Crystals that contain indium: bulk modulus and mean nearest-neighbour distance

What follows is a table of bulk modulus and mean nearest-neighbour distance for 10 crystals that contain indium, computed with PBE in VASP 6.6.1.

```
crystal        structure  bulk modulus (GPa)  mean nearest-neighbour distance (Å)
Sc2InN3             Immm               184.2                                2.248
ScInN2             P-3m1               179.1                                2.297
YInN2             P4/mmm               151.0                                2.412
Al2GaInAsP3         Pmm2                71.2                                2.416
Al3In3Sb2As3P       P31m                53.5                                2.541
AlInSbP               Pm                53.3                                2.544
In3SbAsN            P3m1                49.7                                2.474
AlGaIn2Sb4          Pmm2                41.4                                2.753
In5Sb3As2          I-4m2                40.7                                2.774
LiIn           CsCl type                33.0                                2.941
```

For Sc2InN3 the mean nearest-neighbour distance is 2.248 Å, the smallest in the set, whereas LiIn reaches 2.941 Å, the largest. Mostly, the crystals with a higher bulk modulus show a smaller mean nearest-neighbour distance. Al3In3Sb2As3P goes against this: its bulk modulus is higher than that of In3SbAsN (53.5 GPa against 49.7 GPa), yet its mean nearest-neighbour distance is larger, 2.541 Å against 2.474 Å.